**Table of volume per atom and formation energy for crystals that contain copper**

Here are 6 crystals that contain copper with their volume per atom and formation energy. The values come from WC calculations run in SIESTA 5.4.2. Mean atomic mass comes from the formula alone, not from the calculations.

| crystal | volume per atom (Å³) | mean atomic mass (u) | formation energy (eV/atom) |
|---|---|---|---|
| Zn4CdCuO6 (R3) | 12.2 | 44.5 | -1.316 |
| AlCu3 (I4/mmm) | 11.9 | 54.4 | -0.221 |
| Cu2AgAuPd2Sn2 (Pm) | 16.2 | 110.3 | -0.170 |
| Mg2Cu3Ag (R-3m) | 15.2 | 57.9 | -0.112 |
| InCu2Ag (P4/mmm) | 15.3 | 87.4 | 0.054 |
| CuHg2Bi (Heusler) | 21.3 | 168.4 | 0.282 |

As a rule, though with exceptions, the formation energy is higher where the mean atomic mass is higher. Cu2AgAuPd2Sn2 and Mg2Cu3Ag go against this. Cu2AgAuPd2Sn2 has the higher mean atomic mass of the two (110.3 u against 57.9 u), yet its formation energy is lower: -0.170 eV/atom against -0.112 eV/atom. Of all the crystals here, Zn4CdCuO6 has the lowest formation energy, -1.316 eV/atom, and CuHg2Bi the highest, 0.282 eV/atom.